The table lists the minimum direct gaps of 11 crystals of space group Fm-3m, calculated with HSE06@PBE in GPAW. The crystal structures were relaxed beforehand with PBE. Unlike the other columns, the mean atomic mass follows directly from the formula.

| crystal | mean atomic mass (u) | minimum direct gap (eV) |
|---|---|---|
| K6CdCl8 | 42.0 | 5.4 |
| K2NaAlF6 | 24.2 | 9.1 |
| Rb2TeCl6 | 56.8 | 3.6 |
| Ba2ZrPbO6 | 66.9 | 3.7 |
| TaSn2BiO6 | 72.3 | 1.8 |
| Cs2RbYF6 | 55.4 | 8.3 |
| SrSn2PbO6 | 62.8 | 2.8 |
| Rb2TaNbO6 | 54.1 | 3.5 |
| Cs2PbCl6 | 76.2 | 2.5 |
| NaPb2IO6 | 66.0 | 4.2 |
| Rb2ZrCl6 | 52.8 | 5.3 |

The largest minimum direct gap belongs to K2NaAlF6, at 9.1 eV. The smallest minimum direct gap belongs to TaSn2BiO6, at 1.8 eV. In most cases, the minimum direct gap is smaller where the mean atomic mass is higher. NaPb2IO6 has a higher mean atomic mass than Rb2TaNbO6 (66.0 u against 54.1 u). Its minimum direct gap is nevertheless larger: 4.2 eV against 3.5 eV.